Table of shear moduli for crystals that contain tantalum

For 9 crystals that contain tantalum, the shear moduli below were calculated with PET-OMat-S using UPET 0.3.1. The mean atomic mass is not calculated but follows from the formula.

<table>
<tr><th>crystal</th><th>structure</th><th>shear modulus (GPa)</th><th>mean atomic mass (u)</th></tr>
<tr><td>Ta5NbW6</td><td>Cm</td><td>71</td><td>175.06</td></tr>
<tr><td>Ta3NbPt2</td><td>Pmc2_1</td><td>41</td><td>170.99</td></tr>
<tr><td>Ta2WMo2</td><td>Cm</td><td>80</td><td>147.53</td></tr>
<tr><td>TaWN</td><td>R3m</td><td>69</td><td>126.27</td></tr>
<tr><td>TaC</td><td>NiAs type</td><td>142</td><td>96.48</td></tr>
<tr><td>Ta4WMoC2N4</td><td>Cm</td><td>226</td><td>90.30</td></tr>
<tr><td>Zr2TaGe6</td><td>C222</td><td>81</td><td>88.80</td></tr>
<tr><td>Ta3Nb2WC6</td><td>P-62m</td><td>137</td><td>82.05</td></tr>
<tr><td>TaNb2Si6</td><td>C222</td><td>126</td><td>59.47</td></tr>
</table>

Where the mean atomic mass is higher, the shear modulus is mostly lower. The tendency fails for Ta4WMoC2N4 compared with TaNb2Si6: mean atomic mass 90.30 u against 59.47 u, yet shear modulus 226 GPa against 126 GPa, so its shear modulus is higher despite its higher mean atomic mass. TaC is also an exception: its mean atomic mass is higher than that of Zr2TaGe6 (96.48 u against 88.80 u), yet its shear modulus, 142 GPa, is higher than the 81 GPa of Zr2TaGe6. For Ta4WMoC2N4 the mean atomic mass is 90.30 u and the shear modulus is 226 GPa. For Zr2TaGe6 they are 88.80 u and 81 GPa, so only the shear modulus differs clearly.